How crystals that contain sodium differ in Poisson's ratio, electronic permittivity and bulk modulus

None of the values below were measured. The Poisson's ratio, electronic permittivity and bulk modulus of these 7 crystals that contain sodium were calculated with PBEsol in VASP 6.6.1. Whether all of these crystals can be made is a question such calculations do not answer, and a few exist only on paper.

```
crystal     structure  Poisson's ratio  electronic relative permittivity  bulk modulus (GPa)
NaBO2           I-42d           0.2468                              2.81               152.7
Na4WMoO8        F-43m           0.2671                              2.90                56.0
Na4Mg2SeS3       Fmm2           0.2973                              3.61                26.6
KNaSe          P4/nmm           0.2763                              3.67                20.9
Na6SeS2        I4/mmm           0.2423                              3.70                28.1
Na4SeS           Pmmn           0.2491                              3.77                27.9
Na4Mg2Se3S       Fmm2           0.3092                              3.84                24.6
```

NaBO2 tops the list for bulk modulus with 152.7 GPa, while KNaSe comes last with 20.9 GPa. By and large, the higher the Poisson's ratio, the lower the bulk modulus. The tendency has exceptions, among them NaBO2 and Na6SeS2. Although the Poisson's ratio of NaBO2 is higher, at 0.2468 against 0.2423, its bulk modulus is higher: 152.7 GPa against 28.1 GPa. Split the table in two. The 4 crystals that contain sulfur average 26.8 GPa in bulk modulus, the remainder 76.5 GPa.